## Calculated volume per atom, shear modulus and Poisson's ratio of crystals of space group C2/m

For each of 8 crystals of space group C2/m, the table gives the volume per atom, shear modulus and Poisson's ratio, computed with PET-OMat-S using the UPET code.

```json
[
  {"crystal": "Ge3C", "volume per atom (Å³)": 17.3, "shear modulus (GPa)": 62.06, "Poisson's ratio": 0.2236},
  {"crystal": "Zr2HfCN2", "volume per atom (Å³)": 12.3, "shear modulus (GPa)": 148.49, "Poisson's ratio": 0.2368},
  {"crystal": "ScIn7N8", "volume per atom (Å³)": 12.9, "shear modulus (GPa)": 90.54, "Poisson's ratio": 0.2531},
  {"crystal": "Li2CrCoO4", "volume per atom (Å³)": 8.7, "shear modulus (GPa)": 69.23, "Poisson's ratio": 0.2722},
  {"crystal": "CaZrAl8", "volume per atom (Å³)": 19.3, "shear modulus (GPa)": 31.09, "Poisson's ratio": 0.2950},
  {"crystal": "MnPbS2", "volume per atom (Å³)": 21.9, "shear modulus (GPa)": 27.05, "Poisson's ratio": 0.3073},
  {"crystal": "In2Ni3Sn2", "volume per atom (Å³)": 18.2, "shear modulus (GPa)": 39.86, "Poisson's ratio": 0.3115},
  {"crystal": "HgPdPtTe3", "volume per atom (Å³)": 25.5, "shear modulus (GPa)": 18.42, "Poisson's ratio": 0.3358}
]
```

No crystal in the table has a Poisson's ratio above that of HgPdPtTe3, which comes to 0.3358, and none falls below that of Ge3C, at 0.2236. The shear modulus and the Poisson's ratio pull in opposite directions for most of these crystals, a higher shear modulus generally coming with a lower Poisson's ratio. The comparison of ScIn7N8 with Ge3C goes against the trend. With 90.54 GPa to 62.06 GPa, ScIn7N8 has the higher shear modulus, but with 0.2531 to 0.2236, its Poisson's ratio is the higher of the two. These results do not reveal whether each crystal can be produced in practice. A few of them exist only on paper.